### Table of density and elastic constant C44 for crystals of space group P-3m1 that contain cobalt

The table covers 7 crystals of space group P-3m1 that contain cobalt. Their density and elastic constant C44 were not measured but calculated, using PBEsol as implemented in VASP.

| crystal | density (g/cm³) | C44 (GPa) |
|---|---|---|
| Co2Cu | 9.402 | 74 |
| CoCuSn2 | 8.646 | 71 |
| AlGa2Co2 | 7.129 | 63 |
| CoCu | 9.359 | 62 |
| CoAuSn2 | 10.823 | 61 |
| AlCo2Ge2 | 7.294 | 61 |
| ZnCoTe2 | 8.051 | 39 |

The elastic constant C44 ranged from 39 GPa for ZnCoTe2 to 74 GPa for Co2Cu. In this set, the density did not follow the elastic constant C44 in any clear way. The elastic constant C44 was about the same for AlGa2Co2 (63 GPa) and CoCu (62 GPa), while the density was not: 7.129 g/cm³ for AlGa2Co2, 9.359 g/cm³ for CoCu. Averaged over the 3 crystals that contain copper, the elastic constant C44 was 69 GPa. For the remaining crystals the mean was 56 GPa.